Using SIESTA 5.4.2, RPBE calculations were carried out for 9 films that contain oxygen. The table holds their calculated ionisation energy, band gap and electron affinity. Before these calculations, the structures were relaxed with PBE.

```
crystal         crystal structure    film  ionisation energy (eV)  band gap (eV)  electron affinity (eV)
HfO2(001)                  P2_1/c  10.5 Å                     6.9            4.4                     2.5
YAlO3(11-20)                 R-3c   5.3 Å                     6.0            4.1                     1.9
ScAlO3(001)                  C2/m  19.2 Å                     5.8            3.8                     2.0
SrZrO3(001)                  Pnma   5.8 Å                     4.9            3.7                     1.2
Sc2TiSiO7(010)                 Cm   4.4 Å                     4.9            3.1                     1.9
MoPbO4(001)                I4_1/a  15.4 Å                     7.0            2.7                     4.2
MgTi2O5(001)                 Cmcm   5.1 Å                     5.6            2.7                     2.9
SnSiO4(100)               P-42_1m   6.8 Å                     7.4            1.9                     5.5
NbVO5(010)                     Cm   9.3 Å                     6.5            1.7                     4.8
```

The largest electron affinity in the table belonged to SnSiO4(100) (5.5 eV), the smallest to SrZrO3(001) (1.2 eV). A larger electron affinity tended to go with a higher ionisation energy. An exception appeared between MgTi2O5(001) and YAlO3(11-20). The electron affinity was 2.9 eV for MgTi2O5(001) and 1.9 eV for YAlO3(11-20), but the ionisation energy was 5.6 eV and 6.0 eV, so the ionisation energy of MgTi2O5(001) was lower.